For 12 point defects in crystals that contain cobalt, the table reports maximum atomic spin moment, maximum shift of a host atom, outward shift of the neighbours and density of states near the Fermi level as obtained from calculations with PBEsol. These calculations were carried out in VASP.

\begin{tabular}{lrrrrrr}
\hline
crystal & crystal structure & defect & max. spin moment of an atom (μB) & max. shift of a host atom (Å) & mean outward shift of neighbours (Å) & DOS within 0.4 eV of the Fermi level (states/eV per atom) \\
\hline
Al2CoRh & P4/mmm & Rh-on-Co antisite, cell of 32 atoms & 0.247 & 0.0 & 0.04 & 0.4 \\
Zr6Al16Co7 & Fm-3m & Zr-on-Co antisite (site 1 of 2), cell of 29 atoms & 0.067 & 0.2 & 0.17 & 0.8 \\
MnBe2Co & Heusler & Mn vacancy, cell of 31 atoms & 2.791 & 0.2 & -0.19 & 0.5 \\
FeCo2NiB4 & Amm2 & B vacancy (next to 2 B, 3 Co, 2 Fe and 2 Ni), cell of 23 atoms & 0.599 & 0.1 & -0.01 & 0.6 \\
FeCo3 & Cu3Au type & Fe-on-Co antisite, cell of 32 atoms & 2.492 & 0.0 & 0.02 & 1.2 \\
CoPd & R-3m & Pd vacancy, cell of 31 atoms & 1.893 & 0.1 & -0.06 & 1.2 \\
AlCo & CsCl type & Co-on-Al antisite, cell of 32 atoms & 1.508 & 0.0 & -0.01 & 0.6 \\
Al2CoCu & P4/mmm & Cu-on-Co antisite, cell of 32 atoms & 0.003 & 0.0 & 0.04 & 0.4 \\
TiAlCo2 & P4/mmm & Co-on-Ti antisite, cell of 32 atoms & 1.220 & 0.1 & -0.02 & 0.8 \\
CoNiB & Fmmm & Ni vacancy, −2.4\% biaxial strain in the (100) plane, cell of 23 atoms & 0.646 & 0.2 & -0.04 & 0.9 \\
Al5Co2 & P6\_3/mmc & Co-on-Al antisite (next to 8 Al and 4 Co), cell of 28 atoms & 0.972 & 0.2 & -0.06 & 0.5 \\
AlCoNiRu & F-43m & Al-on-Ni antisite, cell of 32 atoms & 0.949 & 0.0 & 0.02 & 1.1 \\
\hline
\end{tabular}

At 2.791 μB, the maximum atomic spin moment of the Mn vacancy in MnBe2Co is the largest in the set. At 0.003 μB, that of the Cu-on-Co antisite in Al2CoCu is the smallest. The data show a tendency for the maximum atomic spin moment and the outward shift of the neighbours to move in opposite directions. A crystal with a larger maximum atomic spin moment mostly has a smaller outward shift of the neighbours. One exception concerns the Fe-on-Co antisite in FeCo3 and the Ni vacancy in CoNiB. Of the two, the Fe-on-Co antisite in FeCo3 has the larger maximum atomic spin moment, at 2.492 μB compared with 0.646 μB. Its outward shift of the neighbours of 0.02 Å is nevertheless larger than the -0.04 Å found for the Ni vacancy in CoNiB. A mean maximum atomic spin moment of 0.709 μB is found for the 7 crystals that contain aluminium. The other crystals give a mean of 1.684 μB.